Results for crystals that contain calcium: maximum zone-centre phonon frequency without LO shift and elastic constant C11

Below are the maximum zone-centre phonon frequency without LO shift and elastic constant C11 of 10 crystals that contain calcium, all calculated with MACE-MPA-0 in MACE 0.3.16.

```
crystal,structure,"max. phonon at Γ, no LO shift (cm⁻¹)",C11 (GPa)
Ca2AlSbO6,Fm-3m,821,276.55
CaHgGeSe3,P-6,272,27.06
SrCaTeS,R3m,192,74.53
CaGeBP,P4/nmm,610,85.87
SrCaPt3O8,R3m,560,206.42
Ca3Li3CdPb,R-3m,264,40.19
CaSi2Ge2,P-3m1,258,68.59
CaZrSeO2,P4/mmm,423,250.30
Ba4CaSn5O15,P4/mmm,751,253.62
CaMgPt3O8,R3m,589,220.40
```

Of all the crystals here, Ca2AlSbO6 has the highest elastic constant C11 (276.55 GPa) and CaHgGeSe3 the lowest (27.06 GPa). On the whole, the elastic constant C11 rises with the maximum zone-centre phonon frequency without LO shift in this table. Against this, CaHgGeSe3 has a higher maximum zone-centre phonon frequency without LO shift than SrCaTeS (272 cm⁻¹ against 192 cm⁻¹), while its elastic constant C11 is lower: 27.06 GPa against 74.53 GPa. Taking the 5 crystals that contain oxygen, the mean elastic constant C11 is 241.46 GPa, against 59.25 GPa for the rest.